Here are 8 point defects in crystals that contain hafnium, each with its distance to the site's neighbours and maximum gap near the Fermi level. The numbers come from calculations with r2SCAN, run in the unnamed plane-wave code.

| crystal | crystal structure | defect | mean distance to neighbours (Å) | max. gap near the Fermi level (eV) |
|---|---|---|---|---|
| ZrHfSi2O8 | I-4m2 | Ga-doped, cell of 48 atoms | 1.8026 | 5.22 |
| HfO2 | Pbca | 6.25% Zr | 2.1568 | 4.50 |
| Ba2ZrHfO6 | P4/mmm | Cd-doped, cell of 40 atoms | 2.9077 | 2.97 |
| ThHf2O6 | P-31m | 5.56% N | 2.2485 | 2.91 |
| HfSiC2 | P6_3mc | Al-doped, +0.8% biaxial strain in the (0001) plane, cell of 32 atoms | 2.0672 | 1.36 |
| HfTiSe4 | – | La-doped, sheet, cell of 36 atoms | 2.9302 | 0.35 |
| Hf2TiSe4S2 | – | Bi-doped, sheet, cell of 27 atoms | 3.0721 | 0.29 |
| Zr3Hf2S10 | – | 10% As, sheet | 2.7215 | 0.29 |

- As a rule, the distance to the site's neighbours is smaller where the maximum gap near the Fermi level is larger.
- Cd-doped Ba2ZrHfO6 and Al-doped HfSiC2 go against this tendency. Cd-doped Ba2ZrHfO6 has the larger maximum gap near the Fermi level, 2.97 eV against 1.36 eV. Yet its distance to the site's neighbours is larger, 2.9077 Å against 2.0672 Å.
- On average, the maximum gap near the Fermi level is 3.90 eV for the 4 crystals that contain oxygen. For the rest, it is 0.57 eV.